**Single layers: density of states near the Fermi level and energy above the bulk**

The table below lists the density of states near the Fermi level and energy above the bulk of 17 single layers. All values were calculated with PBE+D3(BJ) in GPAW 26.7.0.

```json
[
  {"crystal": "W4As3Te2I3", "DOS within 0.2 eV of the Fermi level (states/eV per atom)": 0.46, "energy above the bulk (J/m²)": 0.6},
  {"crystal": "WMoAs2I2", "DOS within 0.2 eV of the Fermi level (states/eV per atom)": 0.43, "energy above the bulk (J/m²)": 0.6},
  {"crystal": "CaNiPI", "DOS within 0.2 eV of the Fermi level (states/eV per atom)": 0.81, "energy above the bulk (J/m²)": 0.4},
  {"crystal": "In2Te3", "DOS within 0.2 eV of the Fermi level (states/eV per atom)": 0.39, "energy above the bulk (J/m²)": 0.5},
  {"crystal": "HfPbPN", "DOS within 0.2 eV of the Fermi level (states/eV per atom)": 0.35, "energy above the bulk (J/m²)": 0.7},
  {"crystal": "NbVAs2Br2", "DOS within 0.2 eV of the Fermi level (states/eV per atom)": 0.70, "energy above the bulk (J/m²)": 0.6},
  {"crystal": "LaI2", "DOS within 0.2 eV of the Fermi level (states/eV per atom)": 0.39, "energy above the bulk (J/m²)": 0.3},
  {"crystal": "TaAsBr", "DOS within 0.2 eV of the Fermi level (states/eV per atom)": 1.05, "energy above the bulk (J/m²)": 0.6},
  {"crystal": "BaZrTe6", "DOS within 0.2 eV of the Fermi level (states/eV per atom)": 0.38, "energy above the bulk (J/m²)": 0.5},
  {"crystal": "VMoS4", "DOS within 0.2 eV of the Fermi level (states/eV per atom)": 0.54, "energy above the bulk (J/m²)": 0.6},
  {"crystal": "Ta3Br8", "DOS within 0.2 eV of the Fermi level (states/eV per atom)": 0.50, "energy above the bulk (J/m²)": 0.3},
  {"crystal": "NbW3Se4S4", "DOS within 0.2 eV of the Fermi level (states/eV per atom)": 0.43, "energy above the bulk (J/m²)": 0.7},
  {"crystal": "CrCo3O8", "DOS within 0.2 eV of the Fermi level (states/eV per atom)": 0.75, "energy above the bulk (J/m²)": 0.3},
  {"crystal": "NbSn3S8", "DOS within 0.2 eV of the Fermi level (states/eV per atom)": 0.36, "energy above the bulk (J/m²)": 0.4},
  {"crystal": "ZrTiBr2", "DOS within 0.2 eV of the Fermi level (states/eV per atom)": 0.60, "energy above the bulk (J/m²)": 0.4},
  {"crystal": "BeSiTeC", "DOS within 0.2 eV of the Fermi level (states/eV per atom)": 0.18, "energy above the bulk (J/m²)": 0.6},
  {"crystal": "Al2In2Te3Se3", "DOS within 0.2 eV of the Fermi level (states/eV per atom)": 0.08, "energy above the bulk (J/m²)": 0.3}
]
```

Knowing the energy above the bulk of a crystal here does not tell you much about its density of states near the Fermi level. On average, the density of states near the Fermi level is 0.71 states/eV per atom for the 4 crystals that contain bromine and 0.43 states/eV per atom for the remaining ones.